Computed values for crystals that contain rubidium: formation energy, band gap and volume per atom

The table lists the formation energy, band gap and volume per atom of 6 crystals that contain rubidium. All values were calculated with HSE06 in the unnamed code.

```
crystal,formation energy (eV/atom),band gap (eV),volume per atom (Å³)
RbGaSbH,-0.382,1.35,26.7
Rb2KNb3O9,-2.534,4.13,13.4
Rb2KTaNb2O9,-2.576,4.02,13.3
RbK2Nb3O9,-2.564,4.02,13.2
Rb2KTa2NbO9,-2.621,3.95,13.2
Rb2KTa3O9,-2.669,3.85,13.0
```

When the crystals are compared, a larger volume per atom is usually matched by a higher formation energy. Against this tendency, the formation energy of Rb2KTaNb2O9 (-2.576 eV/atom) is lower than that of RbK2Nb3O9 (-2.564 eV/atom), although Rb2KTaNb2O9 has a larger volume per atom (13.3 Å³ against 13.2 Å³).